For 8 crystals that contain nitrogen, the table gives the band gaps as we calculate them with r2SCAN+D3(BJ), using GPAW 26.7.0. We relax the crystal structures with PBE before these calculations. The column of mean atomic masses needs no calculation, since the formula fixes it.

| crystal | mean atomic mass (u) | band gap (eV) |
|---|---|---|
| AlN (zinc blende) | 20 | 3.96 |
| Al3AsPN (P3m1) | 33 | 0.00 |
| Ga3AsN2 (Imm2) | 52 | 0.00 |
| AlGa3As2N2 (P3m1) | 52 | 0.00 |
| SiGeN2O (P2_1) | 29 | 4.22 |
| Ga2InN3 (Cmc2_1) | 49 | 1.31 |
| Al2Ga2P3N (C2) | 38 | 1.37 |
| GaN (WC type) | 42 | 0.00 |

We see mean atomic mass and band gap move in opposite directions in most rows: a crystal with a higher mean atomic mass usually has a smaller band gap. The tendency does not hold for Ga2InN3 and Al3AsPN. Although Ga2InN3 has the higher mean atomic mass of the two, 49 u against 33 u, its band gap of 1.31 eV is larger than the 0.00 eV of Al3AsPN. The 5 crystals that contain gallium have a mean band gap of 0.54 eV, the others one of 2.73 eV.